### Density and band gap across crystals that contain lead

The table covers 10 crystals that contain lead. Each row gives the density and band gap as calculated with PBEsol in VASP 6.6.1.

| crystal | density (g/cm³) | band gap (eV) |
|---|---|---|
| MgSn2Pb3Se6 (P3m1) | 7.114 | 0.00 |
| Li2InPb (P6_3/mmc) | 5.768 | 0.00 |
| MgHgGePbAs4 (I-4) | 6.159 | 0.00 |
| Zr2Pb2Te3Se3 (Amm2) | 6.335 | 0.00 |
| La2GePbO6 (P4/mmm) | 7.640 | 0.00 |
| Ag3PbP7 (P2_1/m) | 5.621 | 0.28 |
| KScPb2S6 (Amm2) | 3.853 | 0.50 |
| Pb6TeSe5 (P-6m2) | 6.791 | 0.77 |
| Cs2Pb2BrCl5 (Cmmm) | 4.278 | 1.87 |
| SrHfTiPbO6 (I-4) | 8.052 | 2.52 |

In this table the density and the band gap show no clear relation.